Band gap, mean nearest-neighbour distance, ionisation energy and surface energy computed for films with (110) faces that contain tellurium

Below are band gap, mean nearest-neighbour distance, ionisation energy and surface energy of 11 films with (110) faces that contain tellurium. All values were calculated with PBEsol using the unnamed plane-wave code.

```
crystal        crystal structure    film  band gap (eV)  mean nearest-neighbour distance (Å)  ionisation energy (eV)  surface energy (J/m²)
GeSn4Te5(110)                 I4  13.9 Å          0.628                                2.936                   4.352                   0.31
CdPb4Te5(110)               I4/m  21.2 Å          0.370                                3.020                   4.496                   0.32
SrCaTe2(110)              P4/mmm  16.2 Å          1.591                                3.181                   4.518                   0.33
In2GeTe(110)               I-42d   9.0 Å          0.742                                2.684                   4.620                   0.43
HgTe(110)            zinc blende  11.6 Å          0.380                                2.775                   4.827                   0.19
HgZnTe2(110)               I-42d  11.1 Å          0.972                                2.644                   5.004                   0.26
Ga2GeTe(110)               I-42d   4.2 Å          1.093                                2.487                   5.018                   0.49
ThBaTe4(110)                C2/m   5.7 Å          1.011                                2.986                   5.115                   0.52
ZnTe(110)            zinc blende   4.3 Å          2.322                                2.554                   5.358                   0.28
MgHgTe2(110)               I-42d  13.7 Å          1.278                                2.763                   5.364                   0.26
MgZnTe2(110)               I-42d  20.0 Å          1.969                                2.651                   5.491                   0.35
```

As a rule, the entries with larger band gaps also show higher ionisation energies. Compare SrCaTe2(110) with HgZnTe2(110): band gap 1.591 eV and 0.972 eV, ionisation energy 4.518 eV and 5.004 eV. Here the larger band gap comes with the lower ionisation energy. Averaged over the 3 crystals that contain zinc, the band gap is 1.754 eV. The remaining entries average 0.887 eV.